For 17 sheets that contain sulfur, the electron affinity, mean nearest-neighbour distance, ionisation energy and minimum direct gap were computed with r2SCAN using the unnamed code, and the results are collected in the following table.

| crystal | electron affinity (eV) | mean nearest-neighbour distance (Å) | ionisation energy (eV) | minimum direct gap (eV) |
|---|---|---|---|---|
| Zr3SnS8 | 6.469 | 2.573 | 6.918 | 0.449 |
| ZrSnS4 | 6.273 | 2.560 | 6.942 | 1.245 |
| HfSnS4 | 6.225 | 2.550 | 6.938 | 1.377 |
| GeSeS | 5.796 | 2.471 | 6.084 | 1.017 |
| TiS2 | 5.768 | 2.424 | 6.115 | 0.645 |
| HfTiS4 | 5.689 | 2.461 | 6.436 | 0.748 |
| Zr3TiS8 | 5.603 | 2.500 | 6.658 | 1.055 |
| Ta2PdS5 | 5.461 | 2.435 | 5.665 | 0.204 |
| Zr2SeS3 | 5.253 | 2.586 | 6.479 | 1.288 |
| Zr3HfS8 | 5.236 | 2.556 | 6.795 | 1.560 |
| Zr3SeS5 | 5.186 | 2.577 | 6.529 | 1.494 |
| Hf2SeS3 | 5.064 | 2.565 | 6.387 | 1.391 |
| HfS2 | 5.041 | 2.547 | 6.734 | 2.419 |
| Zr2PtSe3S3 | 4.912 | 2.529 | 5.988 | 1.085 |
| NbReS4 | 4.633 | 2.402 | 5.889 | 1.645 |
| WS2 | 4.021 | 2.410 | 5.916 | 1.921 |
| ZnGa2S4 | 3.810 | 2.277 | 5.505 | 1.811 |

The ionisation energies range from 5.505 eV for ZnGa2S4 to 6.942 eV for ZrSnS4. In general, the mean nearest-neighbour distance is larger where the ionisation energy is higher. Compare HfSnS4 and Zr2SeS3: the ionisation energy is higher for HfSnS4 (6.938 eV against 6.479 eV), whereas the mean nearest-neighbour distance of HfSnS4 is smaller (2.550 Å against 2.586 Å). This does not follow the tendency. Zr3TiS8 and Hf2SeS3 likewise depart from the tendency. The ionisation energy of Zr3TiS8 is higher (6.658 eV versus 6.387 eV), but its mean nearest-neighbour distance of 2.500 Å is smaller than the 2.565 Å obtained for Hf2SeS3. The 3 crystals that contain tin have a mean ionisation energy of 6.933 eV, against 6.227 eV for the rest.